We calculated the minimum direct gap, density and lattice parameter a of 12 crystals of space group I-42d. The method was SCAN, and the program was VASP. The results fill the table below.

| crystal | minimum direct gap (eV) | density (g/cm³) | a (Å) |
|---|---|---|---|
| CaSiN2 | 4.7 | 3.34 | 5.2339 |
| MgSiN2 | 4.3 | 3.18 | 4.5804 |
| BeSiN2 | 4.2 | 3.26 | 4.0459 |
| MgHgS2 | 1.6 | 5.01 | 5.7463 |
| MgSiP2 | 1.6 | 2.29 | 5.7027 |
| ZnGeP2 | 1.6 | 4.18 | 5.4384 |
| MgSiAs2 | 1.5 | 3.61 | 5.9022 |
| AgGaS2 | 1.4 | 4.70 | 5.7281 |
| MgHgSe2 | 1.1 | 5.78 | 6.0087 |
| MgHgTe2 | 1.0 | 5.89 | 6.4480 |
| CdSiAs2 | 1.0 | 5.07 | 5.9000 |
| SiGe2Sn | 0.6 | 4.92 | 5.8356 |

The minimum direct gap ranges from 0.6 eV for SiGe2Sn up to 4.7 eV for CaSiN2. Sort the crystals by lattice parameter a, and the minimum direct gap mostly falls as you go. The tendency does not hold for MgHgSe2 and SiGe2Sn. With 6.0087 Å against 5.8356 Å, MgHgSe2 has the larger lattice parameter a, but with 1.1 eV against 0.6 eV, its minimum direct gap is larger. Group the crystals by whether they contain nitrogen. The 3 that do have a mean minimum direct gap of 4.4 eV. The others have 1.3 eV. Look at MgHgS2 1.6 eV, MgHgSe2 1.1 eV, MgHgTe2 1.0 eV. Only one element changes, down a single group, and the minimum direct gap goes down every time.